The table below lists the elastic constant C33, mean nearest-neighbour distance and elastic constant C44 of 10 crystals of three elements, all calculated with PET-OMat-S in UPET 0.3.1.

```
crystal     structure  C33 (GPa)  mean nearest-neighbour distance (Å)  C44 (GPa)
ZnSnTe2          R-3m         71                               2.9867      15.36
BaEuSi4         P-3m1         76                               2.6730      47.46
Co3Ge2Se2        R-3m        155                               2.3784      59.87
Ni3Pt3Sb2       P-4m2        226                               2.7299      15.06
Co3Ni2Si10       R-3m        244                               2.3078      51.17
TiAlO3            R3c        277                               1.9163      84.32
LaMn4In8       I4/mmm        283                               2.8237      46.53
TiCo8W3          P3m1        359                               2.4517      76.91
Zr2RuN3         P-3m1        369                               2.2198     157.27
CoNiRu           P3m1        372                               2.5164      99.91
```

There is a rough trend that the elastic constant C44 is lower where the mean nearest-neighbour distance is larger. The trend breaks for CoNiRu and Co3Ni2Si10. CoNiRu has a mean nearest-neighbour distance of 2.5164 Å and Co3Ni2Si10 one of 2.3078 Å, yet the elastic constant C44 is 99.91 GPa for CoNiRu and 51.17 GPa for Co3Ni2Si10, so higher for CoNiRu. Of all crystals in the table, ZnSnTe2 has the largest mean nearest-neighbour distance (2.9867 Å) and TiAlO3 the smallest mean nearest-neighbour distance (1.9163 Å).